Crystals of space group Immm that contain oxygen: volume per atom and density

For 16 crystals of space group Immm that contain oxygen, we collect here the volume per atom and density as obtained from MACE-MPA-0 calculations carried out in MACE 0.3.16. The mean atomic mass is not a result of the calculations but follows directly from the chemical formula.

```
crystal	volume per atom (Å³)	mean atomic mass (u)	density (g/cm³)
Nb2VRuO8	11.54	38.82	5.586
Li2PdO2	10.84	30.46	4.666
SnSiO4	10.32	35.13	5.655
Mg2CdO3	11.09	34.84	5.218
Ge3SnO8	10.45	38.72	6.151
ZrHf3O8	12.89	62.89	8.105
Eu2MgO3	14.27	62.70	7.297
BaY2NiO5	14.09	50.43	5.941
Ca2Cu3O5	11.57	35.08	5.035
TaNbO5	14.34	50.55	5.853
V2MoSnO8	11.38	37.04	5.404
Li2TiO3	8.92	18.29	3.406
Li2HfO3	9.97	40.06	6.670
Y2TaN3O	13.79	59.54	7.171
Ba2PdO3	18.17	71.51	6.535
Nb3RuO8	11.91	42.32	5.899
```

Of all entries, Ba2PdO3 shows the largest volume per atom and Li2TiO3 the smallest. A higher mean atomic mass generally goes along with a larger volume per atom in this set. An example of an exception is provided by Li2HfO3 and Ca2Cu3O5. The mean atomic mass is higher for Li2HfO3 (40.06 u) than for Ca2Cu3O5 (35.08 u), but the volume per atom is smaller for Li2HfO3, at 9.97 Å³ against 11.57 Å³. The mean volume per atom is 9.91 Å³ among the 3 crystals that contain lithium and 12.75 Å³ among the remaining ones. Whether all of these crystals can be prepared is not something these calculations can show, and a number of them exist only on paper.